# Table of mean nearest-neighbour distance and density for crystals of space group Cm

The table below lists the mean nearest-neighbour distance and density of 7 crystals of space group Cm, as calculated with PBE+U in SIESTA 5.4.2.

```
crystal      mean nearest-neighbour distance (Å)  density (g/cm³)
TaVP2O10                                   1.587            4.257
VMn2PO7                                    1.723            3.632
NbVO5                                      1.784            3.932
VZn2AsO7                                   1.793            4.466
Li4VInO6                                   1.843            3.268
Na2Li2VInO6                                1.881            2.945
Na4VInO6                                   2.012            3.112
```

The density and the mean nearest-neighbour distance generally moved in opposite directions: a higher density mostly went with a smaller mean nearest-neighbour distance. One exception was VZn2AsO7, whose density of 4.466 g/cm³ was higher than the 3.632 g/cm³ of VMn2PO7, while its mean nearest-neighbour distance, 1.793 Å, was larger than that of VMn2PO7, 1.723 Å. A mean density of 3.108 g/cm³ was found for the 3 crystals that contain indium, against 4.072 g/cm³ for the rest. The density ranged from 2.945 g/cm³ for Na2Li2VInO6 to 4.466 g/cm³ for VZn2AsO7.